Outward shift of the neighbours and maximum shift of a host atom of point defects in crystals that contain gold

Below are calculated outward shift of the neighbours and maximum shift of a host atom for 11 point defects in crystals that contain gold. Method: PBEsol, program: VASP.

```
crystal,crystal structure,defect,mean outward shift of neighbours (Å),max. shift of a host atom (Å)
MgAuSn,half-Heusler,"Sn vacancy, cell of 23 atoms",0.1,0.098
Au2Pb,I4_1/amd,"Pb-on-Au antisite, −0.8% biaxial strain in the (001) plane, cell of 24 atoms",0.1,0.158
Au2Bi,cubic Laves,"Bi-on-Au antisite, cell of 24 atoms",0.1,0.125
Au5Sb,R32,"Sb-on-Au antisite (next to 9 Au and 3 Sb), cell of 24 atoms",0.1,0.311
LiAuO,Cmme,"Li vacancy, cell of 23 atoms",0.0,0.398
MgAuSb,I-4m2,"Mg vacancy, −2% biaxial strain in the (001) plane, cell of 23 atoms",0.0,0.070
K3AuGe4,Pmmn,"Au vacancy, cell of 31 atoms",0.0,0.214
Y3Au3Sb4,I-43d,"Y vacancy, cell of 39 atoms",0.0,0.056
Ba2AuPtAs2,P-6m2,"Au vacancy, cell of 23 atoms",0.0,0.048
BeAu,P2_13,"Au vacancy, cell of 31 atoms",0.0,0.149
InAuSe2,R3m,"Au vacancy, cell of 27 atoms",-0.5,1.091
```

There is no clear trend linking maximum shift of a host atom to outward shift of the neighbours among these crystals. The largest maximum shift of a host atom belongs to the Au vacancy in InAuSe2 (1.091 Å), the smallest to the Au vacancy in Ba2AuPtAs2 (0.048 Å).